Below are the phonon-limited resistivity at 300 K, electron–phonon coupling constant and density of states near the Fermi level of 14 crystals of two elements. We calculated them with r2SCAN, using the unnamed code. Mean atomic mass comes from the chemical formula alone. No calculation was needed for it.

```
crystal   structure  resistivity from phonons at 300 K (μΩ cm)  electron–phonon coupling λ  DOS within 0.2 eV of the Fermi level (states/eV per atom)  mean atomic mass (u)
Al3Ru2       I4/mmm                                          8                        0.16                                                        0.2                    57
RhRu         P4/nmm                                          9                        0.60                                                        1.0                   102
RhRu        WC type                                         10                        0.52                                                        1.1                   102
CuMo3    Cu3Au type                                         11                        0.46                                                        0.5                    88
NiRu5         P-6m2                                         11                        0.47                                                        0.9                    94
KAu2         P6/mmm                                         12                        0.26                                                        0.2                   144
TiRh3    Cu3Au type                                         12                        0.42                                                        0.8                    89
Mo3Si         Pm-3n                                         13                        0.43                                                        0.5                    79
ScPt3    Cu3Au type                                         17                        0.33                                                        0.7                   158
OsO2         rutile                                         19                        0.32                                                        0.4                    74
AlMo3         Pm-3n                                         22                        0.33                                                        0.4                    79
V7Rh          Im-3m                                         38                        1.11                                                        1.2                    57
LaTe      NiAs type                                         41                        0.28                                                        0.7                   133
Nb4Al3       P6/mmm                                         50                        0.83                                                        0.8                    65
```

Compare the electron–phonon coupling constant with the density of states near the Fermi level. In most cases the crystal whose electron–phonon coupling constant is larger also has the higher density of states near the Fermi level. AlMo3 and LaTe break the pattern. With 0.33 against 0.28, AlMo3 has the larger electron–phonon coupling constant. Its density of states near the Fermi level of 0.4 states/eV per atom is lower than the 0.7 states/eV per atom of LaTe. 4 crystals in the table contain rhodium. Their mean density of states near the Fermi level is 1.0 states/eV per atom. The rest average 0.5 states/eV per atom.